For 16 crystals of space group Pm, the density and mean nearest-neighbour distance were calculated with GFN1-xTB in tblite. The values are given below. Mean atomic masses are taken from the formulas, not from the calculations.

| crystal | mean atomic mass (u) | density (g/cm³) | mean nearest-neighbour distance (Å) |
|---|---|---|---|
| Si5Sn2C | 49 | 3.987 | 2.22 |
| AlGa5As6 | 69 | 4.825 | 2.47 |
| AlGa5As5N | 64 | 4.926 | 2.34 |
| Si5Sn3 | 62 | 4.046 | 2.44 |
| AlGaIn2As2P2 | 67 | 4.677 | 2.43 |
| Si3Ge3SnC | 54 | 4.445 | 2.23 |
| ZrSi5N8 | 25 | 3.393 | 1.77 |
| Si2SnN4 | 33 | 4.674 | 1.78 |
| Al3InP4 | 40 | 2.924 | 2.42 |
| AlGa2As2P | 58 | 4.219 | 2.43 |
| TiMoS4 | 45 | 4.323 | 2.41 |
| Ga3InAs2P2 | 67 | 4.711 | 2.44 |
| Al3GaSbAs3 | 62 | 4.481 | 2.43 |
| Si4Ge3Sn | 56 | 3.902 | 2.44 |
| Al3InAs2P2 | 51 | 3.754 | 2.39 |
| SiGe4Sn2Pb | 95 | 5.712 | 2.55 |

- Where the density is higher, the mean atomic mass is mostly higher too.
- Si2SnN4 and Si4Ge3Sn run against this. Si2SnN4 has the higher density (4.674 g/cm³ against 3.902 g/cm³), but its mean atomic mass, 33 u, is lower than the 56 u of Si4Ge3Sn.
- The lower density of Si4Ge3Sn compared with Si2SnN4, despite its heavier atoms, follows from the volume per atom, which is 23.9 Å³ for Si4Ge3Sn against 11.7 Å³ for Si2SnN4. Density being mean atomic mass divided by volume per atom, this explains it.
- Si3Ge3SnC and Si5Sn3 likewise depart from the tendency. The density of Si3Ge3SnC is higher (4.445 g/cm³ against 4.046 g/cm³), but its mean atomic mass, at 54 u, is lower than the 62 u of Si5Sn3.
- Si5Sn3 is less dense than Si3Ge3SnC even though its atoms are heavier. The reason is the larger volume per atom of Si5Sn3, 25.5 Å³, compared with 20.2 Å³ for Si3Ge3SnC. Density is mean atomic mass over volume per atom.
- SiGe4Sn2Pb has the highest density (5.712 g/cm³) and Al3InP4 the lowest density (2.924 g/cm³).